Table 1 gives calculated values of formation energy and transverse speed of sound for 10 crystals that contain hafnium. The calculations used PET-OMat-S and were run in UPET 0.3.1.

| crystal | structure | formation energy (eV/atom) | transverse speed of sound (km/s) |
|---|---|---|---|
| Hf2TiMo | Heusler | 0.055 | 1.405 |
| Hf2TiTaSi4 | Pmmm | −0.401 | 2.287 |
| HfTi2Ni2Si3 | Pm | −0.475 | 2.697 |
| HfMn6Ga6 | P6/mmm | −0.215 | 2.773 |
| HfAlC2 | P-6m2 | −0.097 | 3.054 |
| Hf5NbN6 | P2/m | −1.683 | 3.201 |
| ZrHfSi3Ge | Cm | −0.573 | 3.271 |
| ZrHf5CN5 | Cm | −1.704 | 3.433 |
| Zr2HfTiSi4Ge4 | C2 | −0.484 | 3.511 |
| Hf2Ti2C3N | R-3m | −1.167 | 4.282 |

In most cases, a higher transverse speed of sound goes with a lower formation energy. Zr2HfTiSi4Ge4 runs against this tendency when compared with Hf5NbN6. Its transverse speed of sound is higher, with 3.511 km/s as opposed to 3.201 km/s. Its formation energy, however, is higher, with −0.484 eV/atom as opposed to −1.683 eV/atom.

The mean formation energy is −1.518 eV/atom over the 3 crystals that contain nitrogen. Over all other crystals it is −0.313 eV/atom. Of the crystals listed, Hf2TiMo has the highest formation energy, at 0.055 eV/atom. The lowest formation energy belongs to ZrHf5CN5, at −1.704 eV/atom.